## Crystals of space group R3m: computed Debye temperature, formation energy and elastic constant C11

We calculated the Debye temperature, formation energy and elastic constant C11 of 13 crystals of space group R3m. The method was PET-OMat-S, and the program was UPET. The results are in the table.

```
crystal,elastic Debye temperature (K),formation energy (eV/atom),C11 (GPa)
In2TeC,199.6,0.47,97.16
TiSiC2,647.8,-0.07,315.48
In5As2P3,266.6,-0.22,97.89
Al2SbAs,319.8,-0.28,103.65
K4CdAsP,175.7,-0.40,26.84
Al3Ga2As4P,372.1,-0.44,128.54
Al2Ga2InP5,416.6,-0.45,137.87
HfVMoC2,503.0,-0.47,403.14
Zr2W2C3,437.3,-0.49,416.60
Cd8Te3Se4S,169.2,-0.55,62.94
Al5As2P3,461.4,-0.56,141.32
Y2Pd2SiTe,268.5,-0.97,130.34
Zr2Hf2CN3,542.3,-1.63,424.27
```

We saw a tendency in the table. Where the Debye temperature was higher, the elastic constant C11 was mostly higher too. TiSiC2 went against this. Its Debye temperature was higher than that of Zr2W2C3 (647.8 K against 437.3 K). Yet its elastic constant C11 was lower: 315.48 GPa against 416.60 GPa.

Of all the crystals, Zr2Hf2CN3 reached the highest elastic constant C11: 424.27 GPa. K4CdAsP had the lowest elastic constant C11: 26.84 GPa. The 5 crystals that contain carbon had a mean elastic constant C11 of 331.33 GPa. The others averaged 103.67 GPa.